### Crystals that contain lead: volume per atom, density and formation energy

The table below lists the volume per atom, density and formation energy of 8 crystals that contain lead, calculated with r2SCAN in VASP. Unlike the other columns, the mean atomic mass is not computed but simply read off from the formula.

```
crystal,mean atomic mass (u),volume per atom (Å³),density (g/cm³),formation energy (eV/atom)
AgSn2Pb2 (Ccc2),151.9,27.6,9.150,0.10
SnPb3Te2Se2 (Pmmm),144.2,31.8,7.531,-0.49
Ga5Pb3 (C222),121.3,24.0,8.391,0.13
Hf5Ge3PbC3 (P3m1),112.8,20.2,9.293,-0.12
Zn4Ge2SnPbAs8 (C2),83.3,24.2,5.704,-0.20
HfAg2PbO4 (P-6m2),83.2,16.6,8.311,-1.39
SrTa2PbO6 (P4/mmm),75.3,13.3,9.420,-2.70
NbInPb2O6 (P4/mmm),71.8,13.9,8.590,-1.97
```

Looking at the volume per atom, SrTa2PbO6 is at the low end of the table with 13.3 Å³ and SnPb3Te2Se2 at the high end with 31.8 Å³. A larger volume per atom tends to come with a higher mean atomic mass in this table. SnPb3Te2Se2 does not fit this tendency. Its volume per atom is larger than that of AgSn2Pb2 (31.8 Å³ against 27.6 Å³), yet its mean atomic mass is lower (144.2 u against 151.9 u). The 3 crystals that contain oxygen have a mean volume per atom of 14.6 Å³, the others one of 25.6 Å³. With a volume per atom of 24.0 Å³, Ga5Pb3 is very close to Zn4Ge2SnPbAs8 at 24.2 Å³. In mean atomic mass, however, the two are well apart, at 121.3 u and 83.3 u.